Calculated minimum direct gap, effective electron mass and effective hole mass for crystals that contain phosphorus

Below are the minimum direct gap, effective electron mass and effective hole mass of 13 crystals that contain phosphorus, all computed with GLLB-SC using GPAW 26.7.0. The structures were relaxed beforehand with HSE06, a different method.

```
crystal      structure  minimum direct gap (eV)  electron mass (mₑ)  hole mass (mₑ)
Cd2SiSnP4          I-4                     2.17                 0.1            0.39
Al3InP4           Amm2                     2.58                 0.3            0.36
ZnSnAsP     I2_12_12_1                     0.87                 0.1            0.12
Ca2SiSnP4          I-4                     2.97                 1.2            0.51
MgPbP2           I-42d                     1.27                 0.1            0.28
ZnSnP2           I-42d                     1.65                 0.1            0.19
InP        zinc blende                     1.39                 0.1            0.17
CdSiP2           I-42d                     2.37                 0.4            0.33
SiSnPb2P4          I-4                     0.78                 0.3            0.53
CdP2            Pna2_1                     2.67                 0.5            0.59
GaInP2            P3m1                     1.16                 0.2            0.29
GaBAsP             R3m                     1.59                 0.3            0.23
B8SbAsP6          Amm2                     1.63                 0.3            0.28
```

- CdP2 has the largest effective hole mass in the table, 0.59 mₑ, and ZnSnAsP the smallest effective hole mass, 0.12 mₑ.
- In most cases, a crystal with a larger effective hole mass also has a larger effective electron mass.
- Not all crystals follow this. Cd2SiSnP4 has a larger effective hole mass than GaBAsP (0.39 mₑ against 0.23 mₑ) but a smaller effective electron mass (0.1 mₑ against 0.3 mₑ).
- The 4 crystals that contain silicon have a mean effective hole mass of 0.44 mₑ, the others one of 0.28 mₑ.

Calculations like these leave open whether all the crystals can be made. Some of them exist only on paper.